## Effective electron mass, formation energy and maximum zone-centre phonon frequency without LO shift across crystals that contain lithium

For 8 crystals that contain lithium the table gives effective electron mass, formation energy and maximum zone-centre phonon frequency without LO shift, each value calculated at the PBEsol level with the unnamed code.

| crystal | structure | electron mass (mₑ) | formation energy (eV/atom) | max. phonon at Γ, no LO shift (cm⁻¹) |
|---|---|---|---|---|
| LiYRhSb | F-43m | 0.394 | -0.87 | 344.22 |
| LiLuRhSb | F-43m | 0.355 | -0.84 | 352.73 |
| LiScRhSb | F-43m | 0.507 | -0.89 | 378.51 |
| LiNbS3 | R3c | 0.392 | -0.97 | 445.85 |
| Li2PbF6 | P321 | 0.931 | -2.39 | 515.41 |
| Li2SnF6 | P321 | 0.778 | -2.74 | 572.17 |
| Li2GeF6 | P321 | 0.825 | -2.76 | 623.13 |
| Li2SiF6 | P321 | 0.665 | -3.17 | 782.70 |

Looking across the table, a higher formation energy tends to come with a smaller effective electron mass. An exception is Li2PbF6: its formation energy is higher than that of Li2SiF6 (-2.39 eV/atom against -3.17 eV/atom), yet its effective electron mass is larger (0.931 mₑ against 0.665 mₑ). If you run down the column, Li2PbF6 has the largest effective electron mass at 0.931 mₑ, and LiLuRhSb has the smallest at 0.355 mₑ. Of the crystals here, 4 contain fluorine. Their mean effective electron mass is 0.800 mₑ, against 0.412 mₑ for the others.